## Calculated defect formation energy and maximum gap near the Fermi level for a set of point defects in crystals that contain oxygen

The following table summarizes calculated defect formation energy and maximum gap near the Fermi level for 10 point defects in crystals that contain oxygen. The calculations employed PBEsol as implemented in Quantum ESPRESSO 7.5.

```
crystal,crystal structure,defect,defect formation energy (eV),max. gap near the Fermi level (eV)
Mg5CdO6,C2/m,"Mg vacancy (site 1 of 3), cell of 23 atoms",7.9,2.657
YScTa2O8,P2,"Ta vacancy (site 2 of 2), cell of 23 atoms",17.7,2.846
Mg2TiGeO6,R3,"Ge-on-Ti antisite, cell of 40 atoms",3.9,3.401
LiNO3,R-3c,"N-on-Li antisite, cell of 40 atoms",10.3,1.312
Sc2AlGaO6,R3,"O vacancy (site 2 of 2), cell of 39 atoms",5.5,2.696
Al2GaInO6,R3,"O interstitial, cell of 41 atoms",2.5,2.856
ZrHf3O8,I-42m,"Zr-on-Hf antisite (site 2 of 2), cell of 24 atoms",0.2,4.317
LaYNb2O8,C2,"O vacancy (site 2 of 4), cell of 23 atoms",5.8,2.559
Si2N2O,Cmc2_1,"Li interstitial, cell of 31 atoms",1.9,4.678
Si3GeO8,Immm,"Ge-on-Si antisite (site 2 of 2), cell of 48 atoms",3.3,3.815
```

The largest maximum gap near the Fermi level in the table, 4.678 eV, belongs to the Li interstitial in Si2N2O, and the smallest, 1.312 eV, to the N-on-Li antisite in LiNO3. With some exceptions, the crystals with a higher defect formation energy show a smaller maximum gap near the Fermi level. A counterexample is given by the Ta vacancy in YScTa2O8 and the O vacancy in LaYNb2O8. With a defect formation energy of 17.7 eV, the Ta vacancy in YScTa2O8 exceeds the O vacancy in LaYNb2O8 (5.8 eV) in this respect, but its maximum gap near the Fermi level, 2.846 eV, is larger than the 2.559 eV found for the O vacancy in LaYNb2O8. All defects are neutral, and their energies refer to the exchange of atoms with the pure elements.